**Volume per atom and density of crystals that contain silicon**

The table below lists the volume per atom and density of 14 crystals that contain silicon. All values were calculated with PET-OMat-S in UPET.

| crystal | structure | volume per atom (Å³) | density (g/cm³) |
|---|---|---|---|
| Si3Ge5Sn3C | P3m1 | 23.5 | 4.80 |
| SiGe2 | P3m1 | 22.6 | 4.25 |
| LaNiSi | I4_1md | 20.4 | 6.13 |
| TiSiSnC | P3m1 | 17.9 | 4.78 |
| YPt2Si2 | P4/nmm | 17.4 | 10.24 |
| Mn2Ir2SiSn | Pmn2_1 | 15.5 | 11.47 |
| CoAuSi4 | R-3m | 15.3 | 6.67 |
| NbWSi3Ge | Amm2 | 14.6 | 8.20 |
| CoMoSiGe | Pmm2 | 13.3 | 7.97 |
| Ni3PdSiGe | P3m1 | 12.3 | 8.61 |
| ZrSiC2 | Cm | 12.3 | 4.84 |
| ZrHfSi8C10 | Cm | 11.5 | 4.43 |
| MnFeCo6Si8 | R3 | 11.0 | 6.52 |
| FeCo3Si2 | P3m1 | 10.7 | 7.46 |

- If the volume per atom and the density of the crystals are compared, no clear pattern is found.
- The relation used here is simple: density is the mean atomic mass divided by the volume per atom. For a mass in u and a volume in Å³, the value in g/cm³ is found by multiplying by 1.6605.
- Clearly different values of density are obtained for Mn2Ir2SiSn (11.47 g/cm³) and CoAuSi4 (6.67 g/cm³), even though their volume per atom is nearly the same (15.5 Å³ and 15.3 Å³).
- For the 4 crystals that contain carbon, the density averages 4.71 g/cm³. The remaining crystals average 7.75 g/cm³.
- The density ranges from 4.25 g/cm³ for SiGe2 to 11.47 g/cm³ for Mn2Ir2SiSn.